## Crystals of the WC type compared by density, lattice parameter c and mean nearest-neighbour distance

For 6 crystals of the WC type, the density, lattice parameter c and mean nearest-neighbour distance below were computed with PBE+SOC using VASP 6.6.1. The mean atomic mass is not a calculated result but follows from the formula.

| crystal | density (g/cm³) | c (Å) | mean atomic mass (u) | mean nearest-neighbour distance (Å) |
|---|---|---|---|---|
| NbC | 7.5 | 2.87 | 52.5 | 2.28 |
| MoC | 8.6 | 2.83 | 54.0 | 2.20 |
| TaC | 13.8 | 2.88 | 96.5 | 2.28 |
| WC | 15.5 | 2.84 | 97.9 | 2.20 |
| WN | 15.9 | 2.90 | 98.9 | 2.20 |
| WP | 12.2 | 3.21 | 107.4 | 2.46 |

WP has the largest lattice parameter c in the table, 3.21 Å, and MoC the smallest, 2.83 Å. Crystals with a larger lattice parameter c mostly have a higher mean atomic mass as well. The trend fails for NbC against MoC. With the larger lattice parameter c (2.87 Å against 2.83 Å), NbC has the lower mean atomic mass (52.5 u against 54.0 u). The 3 crystals that contain tungsten average 2.98 Å in lattice parameter c, the others 2.86 Å. With lattice parameter c 2.83 Å for MoC and 2.84 Å for WC, the two are close, yet their mean atomic masses differ clearly: 54.0 u against 97.9 u.